Crystals that contain indium, Young's modulus, elastic constant C33 and elastic constant C13

Computed with r2SCAN+SOC (unnamed code): Young's modulus, elastic constant C33 and elastic constant C13 for 6 crystals that contain indium. Mean atomic mass comes straight from the formula, not from the calculations.

```
crystal    structure  Young's modulus (GPa)  C33 (GPa)  mean atomic mass (u)  C13 (GPa)
AlIn2Sb3       P-3m1                     48      70.72                   104         50
Y2InPb5       I4/mmm                     38      66.36                   166         49
Y2Al5In       I4/mmm                    152     164.08                    53         33
In4SbAsP2        R3m                     72     109.74                    90         32
GaInSbAs         R3m                     79     110.45                    95         27
GaInBiAs         R3m                     61      86.93                   117         27
```

The order by the elastic constant C33 matches the order by the Young's modulus exactly.